### Calculated mean nearest-neighbour distance and formation energy for crystals that contain aluminium

Here we have 9 crystals that contain aluminium, and for each one the mean nearest-neighbour distance and formation energy were calculated with PET-OMat-S, using UPET 0.3.1.

| crystal | structure | mean nearest-neighbour distance (Å) | formation energy (eV/atom) |
|---|---|---|---|
| Al2Cd | CdI2 type | 2.89 | 0.095 |
| Ti4AlSiC2 | P-6m2 | 2.28 | -0.777 |
| Al3GaIn2As6 | Cm | 2.51 | -0.355 |
| GaAlP2 | P2/m | 2.31 | -0.324 |
| Al8FeRuOs2 | Pm | 2.57 | -0.452 |
| Al4GaSb5 | Imm2 | 2.70 | -0.145 |
| Al4W | I4/m | 2.67 | -0.143 |
| Al3Ir | R-3m | 2.64 | -0.352 |
| AlGa3SbAsP2 | Amm2 | 2.44 | -0.339 |

If you run down the column, Al2Cd has the highest formation energy at 0.095 eV/atom, and Ti4AlSiC2 has the lowest at -0.777 eV/atom. The formation energy and the mean nearest-neighbour distance go the same way on the whole, in that the higher the one, the larger the other, as a rule rather than without fail. An exception is GaAlP2: its formation energy is higher than that of Al8FeRuOs2 (-0.324 eV/atom against -0.452 eV/atom), yet its mean nearest-neighbour distance is smaller (2.31 Å against 2.57 Å).